### Calculated density, minimum direct gap and volume per atom of crystals that contain oxygen

For 9 crystals that contain oxygen, the density, minimum direct gap and volume per atom are given in the following table. The values were obtained from calculations with PBE in SIESTA 5.4.2. No calculation is needed for the mean atomic mass, since it follows from the formula of each crystal.

| crystal | structure | mean atomic mass (u) | density (g/cm³) | minimum direct gap (eV) | volume per atom (Å³) |
|---|---|---|---|---|---|
| LaInO3 | Pnma | 60 | 6.833 | 2.712 | 14.7 |
| Hf2TiO6 | C222 | 56 | 4.034 | 4.371 | 22.9 |
| YInO3 | R32 | 50 | 5.861 | 2.521 | 14.3 |
| NaLaZr2O6 | I-42m | 44 | 5.274 | 3.599 | 13.9 |
| Zn2GeO3 | P3m1 | 42 | 5.084 | 1.053 | 13.7 |
| HfTi3O8 | Pmmm | 38 | 6.313 | 1.292 | 9.9 |
| CsNa2BO3 | Pmmn | 34 | 3.786 | 3.347 | 14.9 |
| TiO2 | P6_3/mmc | 27 | 1.790 | 3.245 | 24.7 |
| NaNO2 | Imm2 | 17 | 2.049 | 2.567 | 14.0 |

When the crystals are compared in pairs, the one with the larger minimum direct gap usually also has the larger volume per atom. Not all crystals follow the trend, as NaLaZr2O6 and LaInO3 show. The minimum direct gap is larger for NaLaZr2O6 (3.599 eV versus 2.712 eV), but the volume per atom of NaLaZr2O6, 13.9 Å³, is smaller than that of LaInO3, 14.7 Å³.